# Crystals of four elements and their density, volume per atom and density of states near the Fermi level

For 15 crystals of four elements, the density, volume per atom and density of states near the Fermi level given below were obtained from WC calculations carried out in SIESTA 5.4.2. The mean atomic mass is not a result of the calculations but follows directly from the chemical formula.

| crystal | density (g/cm³) | volume per atom (Å³) | DOS within 0.2 eV of the Fermi level (states/eV per atom) | mean atomic mass (u) |
|---|---|---|---|---|
| Ga3InAs2N2 (Pm) | 5.85 | 17.80 | 0.11 | 62.73 |
| KSrNb2O6 (P4/mmm) | 5.28 | 12.85 | 0.17 | 40.85 |
| BaCaCu2O4 (Amm2) | 5.29 | 14.45 | 0.18 | 46.06 |
| Ca2NbSnO6 (I4/m) | 4.95 | 13.00 | 0.19 | 38.78 |
| HfTiMoSi6 (P2) | 6.31 | 14.35 | 0.27 | 54.54 |
| ZrHfPd2Si4 (Pm) | 7.69 | 16.07 | 0.37 | 74.36 |
| HfTiNbN3 (P3m1) | 9.49 | 10.54 | 0.38 | 60.21 |
| HfNbCN (P-6m2) | 9.26 | 13.33 | 0.38 | 74.35 |
| WMoSi2C4 (P3m1) | 6.89 | 11.56 | 0.40 | 48.00 |
| ZrTiPd2Si4 (Pm) | 6.27 | 15.38 | 0.41 | 58.03 |
| Li4ZnIn2Co (R3m) | 5.17 | 15.32 | 0.45 | 47.71 |
| ZrVPd2Si4 (Pmmm) | 6.75 | 14.37 | 0.53 | 58.42 |
| GaGeBiTe4 (I-4m2) | 6.79 | 30.12 | 0.56 | 123.10 |
| NbRuCN (P-6m2) | 7.60 | 12.01 | 0.76 | 55.00 |
| InCoNi2Sb (P3m1) | 8.94 | 15.34 | 0.81 | 82.58 |

- Mean atomic mass and density are positively correlated in this set: crystals whose mean atomic mass is higher mostly have a higher density.
- One exception concerns Ga3InAs2N2 and WMoSi2C4. The mean atomic mass is higher for Ga3InAs2N2 (62.73 u) than for WMoSi2C4 (48.00 u), whereas the density is lower for Ga3InAs2N2 (5.85 g/cm³) than for WMoSi2C4 (6.89 g/cm³).
- Ga3InAs2N2 has heavier atoms than WMoSi2C4 but is nonetheless less dense. The reason is the volume per atom, which is 17.80 Å³ for Ga3InAs2N2 and 11.56 Å³ for WMoSi2C4. The larger volume more than compensates for the heavier atoms.
- Likewise, GaGeBiTe4 combines a higher mean atomic mass than HfTiNbN3 (123.10 u versus 60.21 u) with a lower density (6.79 g/cm³ versus 9.49 g/cm³).
- Compared with HfTiNbN3, GaGeBiTe4 has heavier atoms and yet a lower density. Its atoms take up more room (30.12 Å³ against 10.54 Å³ per atom), and because density equals mean atomic mass over volume per atom, this fully accounts for the result.
- The 3 crystals that contain oxygen have a mean density of 5.17 g/cm³, compared with 7.25 g/cm³ for the others.
- Among these crystals, HfTiNbN3 has the highest density (9.49 g/cm³) and Ca2NbSnO6 the lowest density (4.95 g/cm³).